Density and elastic constant C11, crystals of space group R3m

Density and elastic constant C11 of 9 crystals of space group R3m, from GFN1-xTB calculations in tblite.

```
crystal     density (g/cm³)  C11 (GPa)
Al5P4N                  2.3      125.4
Al4AsP3                 2.7      124.5
Al7As3P4                3.0      122.5
Si7Ge3                  3.0      144.5
HfSi4C5                 4.7      330.5
AlGa4SbAs4              4.9       94.0
GeSnC8                  5.7      524.1
Ge4Sn5Pb                5.9       73.2
WS2                     8.1      207.2
```

Here, knowing elastic constant C11 says little about density.